**Survey of crystals of space group I4_1md that contain arsenic with respect to lattice parameter a and density**

Listed below are 7 crystals of space group I4_1md that contain arsenic together with their lattice parameter a and density. Each value is the result of an r2SCAN calculation performed in VASP.

```
crystal   a (Å)  density (g/cm³)
LaRhAs   4.2001            7.962
TaAs     3.4435           12.211
NbAs     3.4559            7.931
YRhAs    3.9740            7.424
MoAs     3.3451            8.748
CaCuAs   4.1140            4.894
WAs      3.3563           13.219
```

The largest lattice parameter a in the table belongs to LaRhAs (4.2001 Å), the smallest to MoAs (3.3451 Å). As a rule, the crystals whose density is higher are those whose lattice parameter a is smaller. The tendency is not without exceptions. One departure from the trend concerns LaRhAs and YRhAs. With a density of 7.962 g/cm³, LaRhAs lies above YRhAs at 7.424 g/cm³, but its lattice parameter a, 4.2001 Å, is larger than that of YRhAs, 3.9740 Å.